VASP calculations at the LDA level gave the density and volume per atom of the 8 crystals of space group Pmm2 listed here. No calculation enters the mean atomic mass, which follows from the formula.

| crystal | density (g/cm³) | volume per atom (Å³) | mean atomic mass (u) |
|---|---|---|---|
| Lu4PdGe8 | 9.5 | 18.685 | 107 |
| HfTa3Si4 | 11.0 | 15.780 | 104 |
| HfTa2NbSi4 | 9.8 | 15.761 | 93 |
| AlTlAsP | 5.8 | 24.258 | 84 |
| Zr3TiSe8 | 6.0 | 22.141 | 79 |
| SiGe7 | 5.0 | 22.174 | 67 |
| AlInAsP | 4.4 | 23.523 | 62 |
| AlGaAsP | 4.0 | 21.072 | 51 |

The volume per atom tends to be smaller where the density is higher. One exception: AlTlAsP has a higher density than AlGaAsP (5.8 g/cm³ against 4.0 g/cm³), while its volume per atom is larger (24.258 Å³ against 21.072 Å³). Why AlTlAsP is denser than AlGaAsP: its mean atomic mass is 84 u, against 51 u. This more than offsets its larger volume per atom, as density equals mean atomic mass divided by volume per atom. The volume per atom averages 22.951 Å³ over the 3 crystals that contain phosphorus and 18.908 Å³ over all others. In the series AlGaAsP 21.072 Å³, AlInAsP 23.523 Å³, AlTlAsP 24.258 Å³, one element moves down its group, and the volume per atom rises at each step. AlTlAsP has the largest volume per atom in the table (24.258 Å³), and HfTa2NbSi4 has the smallest (15.761 Å³).